**Computed ionisation energy, minimum direct gap and electron affinity for a set of films with (11-20) faces**

For 19 films with (11-20) faces we collect here the ionisation energy, minimum direct gap and electron affinity, obtained from calculations with LDA in CP2K 2026.2. The crystal structures had been relaxed beforehand with PBE.

```
crystal,crystal structure,film,ionisation energy (eV),minimum direct gap (eV),electron affinity (eV)
K4ZnP2(11-20),R-3m,11.3 Å,2.92,0.5,2.44
Ge(11-20),R-3,"7.5 Å, H-capped",4.35,1.1,3.39
Si3PbC4(11-20),P3m1,8.1 Å,4.45,0.3,4.19
SiSn(11-20),P3m1,"8.5 Å, H-capped",4.60,1.1,3.67
Y2SeO2(11-20),P-3m1,7.7 Å,4.63,2.0,2.70
Al2Ga3Sb5(11-20),R3m,8.8 Å,4.83,1.0,4.14
In5As4N(11-20),R3m,4.2 Å,5.37,1.4,4.01
AlGaPN(11-20),P3m1,7.0 Å,5.42,1.4,4.02
Al2GaIn2As5(11-20),R3m,4.2 Å,5.45,1.8,3.78
GaInAs2(11-20),P3m1,4.2 Å,5.51,1.7,3.81
MgZnCdO3(11-20),P3m1,7.9 Å,5.54,0.8,4.72
Cd3TeSe2(11-20),P3m1,4.5 Å,5.83,1.9,3.92
ZnCd2SeS2(11-20),P3m1,6.2 Å,5.97,1.7,4.31
MgZnSe2(11-20),R3m,8.3 Å,6.06,2.1,4.01
Cd4HgS5(11-20),R3m,4.2 Å,6.09,1.8,4.26
MgZnSeS(11-20),P3m1,10.1 Å,6.12,2.2,3.90
ScZnInO4(11-20),R3m,3.4 Å,6.35,2.2,4.19
InAgS2(11-20),R-3m,3.8 Å,6.63,2.6,4.02
ScGaO3(11-20),R-3,5.2 Å,6.90,2.8,4.21
```

Of the crystals in the table, ScGaO3(11-20) has the highest ionisation energy, at 6.90 eV, and K4ZnP2(11-20) the lowest, at 2.92 eV. The minimum direct gap and the ionisation energy broadly go together: where the minimum direct gap is larger, the ionisation energy is usually higher as well. A counterexample is provided by Y2SeO2(11-20) and MgZnCdO3(11-20). With a minimum direct gap of 2.0 eV, Y2SeO2(11-20) lies above MgZnCdO3(11-20) at 0.8 eV, but its ionisation energy, at 4.63 eV, is lower than the 5.54 eV found for MgZnCdO3(11-20). The 4 crystals that contain sulfur have a mean ionisation energy of 6.20 eV, the others one of 5.21 eV.